# Crystals of space group Pm that contain carbon: lattice parameter a, density and formation energy

For 7 crystals of space group Pm that contain carbon, the lattice parameter a, density and formation energy were calculated with WC using SIESTA, and the results are collected in the following table.

```
crystal     a (Å)  density (g/cm³)  formation energy (eV/atom)
HfTiCN     5.4351              9.6                      -1.577
Si7C9      4.9769              3.1                       0.395
HfTi5C3N3  5.3002              6.8                      -1.588
ZrHfCN     5.6456             10.1                      -1.628
GeSn2C     6.7318              6.4                       0.535
SiC        4.8060              3.2                       0.564
VCrB7C     4.7335              4.3                      -0.265
```

The values of density span the interval between Si7C9, at 3.1 g/cm³, and ZrHfCN, at 10.1 g/cm³. Crystals with a higher formation energy tend to have a lower density, although the relation is not strict. Not every pair follows this rule. With -1.577 eV/atom against -1.588 eV/atom, HfTiCN has a higher formation energy than HfTi5C3N3, but its density is higher: 9.6 g/cm³ compared with 6.8 g/cm³. If the table is divided into the 3 crystals that contain hafnium and the others, the mean density of the two groups is 8.8 g/cm³ and 4.2 g/cm³ respectively.